This entry holds the density of states near the Fermi level and surface energy of 12 films with (100) faces, as calculated with LDA in VASP.

```
crystal	crystal structure	film	DOS within 0.2 eV of the Fermi level (states/eV per atom)	surface energy (J/m²)
NbW(100)	Cmmm	8.0 Å	1.0	3.639
Ni6Pt(100)	C2/m	14.9 Å	1.7	2.940
Li3AlMo2O6(100)	C2/m	4.5 Å	0.7	2.716
TiSi2(100)	Fddd	5.9 Å	0.7	2.465
YIr2Si2(100)	I4/mmm	10.0 Å	0.5	2.442
Co3Pd4(100)	C2/m	10.5 Å	1.2	2.184
HfAl3(100)	I4/mmm	3.9 Å	0.6	1.964
NiPtSiGe(100)	P2_1	10.8 Å	0.4	1.964
Ta2NbAl9(100)	C2/m	13.6 Å	0.4	1.914
Au(100)	I4/mmm	15.2 Å	0.3	1.537
Ni2SiGe(100)	P2_1	9.1 Å	0.4	0.818
CaMoS2Cl(100)	I-4m2	5.7 Å	0.5	0.701
```

- There is a tendency for surface energy and density of states near the Fermi level to go up together, with some exceptions.
- For Li3AlMo2O6(100) and Co3Pd4(100) the order is different: Li3AlMo2O6(100) has the higher surface energy (2.716 J/m² versus 2.184 J/m²), while its density of states near the Fermi level (0.7 states/eV per atom) is lower than that of Co3Pd4(100) (1.2 states/eV per atom).
- The surface energy is highest for NbW(100), with 3.639 J/m², and lowest for CaMoS2Cl(100), with 0.701 J/m².